For 11 crystals of space group Fm-3m, the minimum direct gaps were calculated with mBJ, using VASP. The results are collected in the table that follows. The atomic positions and cell shapes come from a prior relaxation at the PBE level. The column for mean atomic mass stands apart from the others, since it is obtained from the formula alone.

```
crystal    mean atomic mass (u)  minimum direct gap (eV)
KNaZn2F6                     31                    6.804
K2TaNbO6                     45                    2.723
Cs2KGaF6                     49                    8.960
Ba2ZrTiO6                    51                    3.210
Ba2YNbO6                     55                    3.830
Cs2GaAgF6                    56                    4.830
Ba2HfTiO6                    60                    3.365
ScTaPb2O6                    74                    3.673
ScPb2BiO6                    76                    2.468
Rb2SnI6                     117                    0.810
Cs2TlBiI6                   144                    1.785
```

Where the mean atomic mass is higher, the minimum direct gap is generally smaller. The tendency does not hold everywhere. For Cs2GaAgF6, the mean atomic mass is 56 u, above the 45 u of K2TaNbO6, but the minimum direct gap of Cs2GaAgF6, 4.830 eV, is larger than that of K2TaNbO6, 2.723 eV. ScTaPb2O6 and Ba2ZrTiO6 form another exception: ScTaPb2O6 has the higher mean atomic mass (74 u against 51 u), yet its minimum direct gap of 3.673 eV is larger than the 3.210 eV of Ba2ZrTiO6. For the 3 members of the table that contain fluorine, the mean minimum direct gap comes to 6.865 eV. The other crystals reach a mean of 2.733 eV.